**Data for crystals of space group Pm that contain sulfur: band gap and effective hole mass**

The following table contains calculated values of the band gap and effective hole mass for 14 crystals of space group Pm that contain sulfur. The calculations were carried out in PySCF with LDA. Relaxation of the crystal structures had been carried out with rev-vdW-DF2 in advance.

```
crystal,band gap (eV),hole mass (mₑ)
Sn2Pb2Se3S,0.38,0.19
Ge2Sn2TeS3,0.38,0.34
Sn4TeSeS2,0.42,0.66
Ge7SnTe2Se5S,0.46,0.41
Ge3SnTe2S2,0.46,0.66
SnPbSeS,0.51,0.38
GeSnSeS,0.52,0.32
Ge7SnTeSe5S2,0.56,0.45
Sn4SeS3,0.61,0.32
Mo4Te3Se4S,0.62,1.20
Ge4Se3S,0.69,0.50
Ge3SnSe2S2,0.71,0.39
Ge7SnSe5S3,0.71,0.37
Ge4SeS3,0.88,0.44
```

No clear relation between the band gap and the effective hole mass is seen in this table. A mean effective hole mass of 0.41 mₑ is found for the 11 crystals that contain tin, compared with 0.71 mₑ for the rest. For Sn4SeS3 and Mo4Te3Se4S, the band gap is almost equal (0.61 eV and 0.62 eV), while the effective hole mass is clearly not (0.32 mₑ and 1.20 mₑ). The smallest effective hole mass is obtained for Sn2Pb2Se3S, with 0.19 mₑ, and the largest for Mo4Te3Se4S, with 1.20 mₑ. A band gap calculated with LDA usually underestimates the measured value.